Values of maximum shift of a host atom and gap between filled and empty levels were calculated for 12 selenium vacancies using rev-vdW-DF2 in VASP 6.6.1 and are tabulated here.

```
crystal      crystal structure                                                                 defect  max. shift of a host atom (Å)  gap between filled and empty levels (eV)
WMoTeSe3                  P3m1                             Se vacancy (site 1 of 3), cell of 23 atoms                           0.04                                      0.02
WMoTe2Se2                 P3m1                             Se vacancy (site 3 of 4), cell of 35 atoms                           0.14                                      0.00
Sb4Te2Se3S                  Cm                             Se vacancy (site 3 of 3), cell of 29 atoms                           0.48                                      0.48
GeSn2Se6                 P-31m                                           Se vacancy, cell of 26 atoms                           0.26                                      0.00
Ge3SnTe2Se2                R3m                   Se vacancy (next to 3 Ge and 3 Sn), cell of 31 atoms                           0.23                                      0.00
SiSe2                     Ibam  Se vacancy, +1.5% biaxial strain in the (100) plane, cell of 35 atoms                           0.39                                      1.48
WMo3Se8                   Pmm2                             Se vacancy (site 1 of 4), cell of 23 atoms                           0.05                                      0.27
Mo2Te2SeS                 P3m1                             Se vacancy (site 1 of 2), cell of 35 atoms                           0.11                                      0.00
WTeSe                    P-3m1                                           Se vacancy, cell of 23 atoms                           0.14                                      0.41
GeSb2Se4                     –                      Se vacancy (site 3 of 4), sheet, cell of 27 atoms                           0.33                                      0.00
W2Mo2Se7S                   Pm                             Se vacancy (site 4 of 7), cell of 23 atoms                           0.09                                      0.51
W2Mo2TeSe7                  Pm                             Se vacancy (site 6 of 7), cell of 23 atoms                           0.14                                      0.54
```

Sorting by gap between filled and empty levels does not produce any recognizable order in the maximum shift of a host atom. Across the table, the Se vacancy in Sb4Te2Se3S is at the top end of the maximum shift of a host atom range with 0.48 Å, and the Se vacancy in WMoTeSe3 is at the bottom end with 0.04 Å.